Calculated Debye temperature, shear modulus, Poisson's ratio and mean nearest-neighbour distance are given for 6 crystals that contain magnesium. The calculations were done with PET-OMat-S in UPET.

| crystal | structure | elastic Debye temperature (K) | shear modulus (GPa) | Poisson's ratio | mean nearest-neighbour distance (Å) |
|---|---|---|---|---|---|
| MgH2 | rutile | 737.1 | 33.59 | 0.2240 | 1.9398 |
| Mg2SnO4 | Imma | 557.1 | 67.68 | 0.2780 | 2.0427 |
| MgSiSbAs | P-4 | 259.3 | 20.89 | 0.3026 | 2.5359 |
| MgCd3S4 | P-43m | 243.8 | 18.37 | 0.3466 | 2.5109 |
| Mg3SnPb2Se6 | C2/m | 243.7 | 27.54 | 0.2804 | 2.8577 |
| MgZnCd2Te4 | Ama2 | 174.6 | 14.47 | 0.3217 | 2.7633 |

At the top of the range in Debye temperature stands MgH2, with 737.1 K. At the bottom stands MgZnCd2Te4, with 174.6 K. Crystals with a larger mean nearest-neighbour distance mostly have a lower Debye temperature. This is a tendency, not a strict rule. MgSiSbAs is an exception. Its mean nearest-neighbour distance is larger than that of MgCd3S4 (2.5359 Å against 2.5109 Å). Yet its Debye temperature, 259.3 K, is higher than that of MgCd3S4, 243.8 K.